Below are 12 films with (110) faces, each with its surface energy and mean nearest-neighbour distance as calculated with PET-OMat-S in UPET.

| crystal | crystal structure | film | surface energy (J/m²) | mean nearest-neighbour distance (Å) |
|---|---|---|---|---|
| Ni(110) | fcc | 8.7 Å | 2.45 | 2.409 |
| AlRu(110) | CsCl type | 12.6 Å | 2.11 | 2.588 |
| Ni2SiGe(110) | Pmm2 | 9.1 Å | 0.79 | 2.348 |
| Mn(110) | fcc | 5.0 Å | 2.75 | 2.489 |
| CoNiSi2(110) | Pmm2 | 8.7 Å | 1.16 | 2.314 |
| TaNb3(110) | Fm-3m | 11.7 Å | 2.04 | 2.793 |
| TaCrO4(110) | I4_1md | 7.0 Å | 1.19 | 1.926 |
| TaVRu2(110) | P4/mmm | 6.2 Å | 2.62 | 2.592 |
| IrRu(110) | P4/mmm | 9.5 Å | 3.13 | 2.651 |
| CaCrO4(110) | I4_1/amd | 7.8 Å | 0.42 | 1.776 |
| BP(110) | zinc blende | 6.4 Å | 1.92 | 1.919 |
| WSiGe(110) | I4mm | 11.5 Å | 1.69 | 2.581 |

The mean nearest-neighbour distance ranges from 1.776 Å for CaCrO4(110) to 2.793 Å for TaNb3(110). Crystals with a higher surface energy mostly have a larger mean nearest-neighbour distance as well. Mn(110) departs from this tendency: its surface energy is higher than that of TaNb3(110) (2.75 J/m² against 2.04 J/m²), yet its mean nearest-neighbour distance is smaller (2.489 Å against 2.793 Å).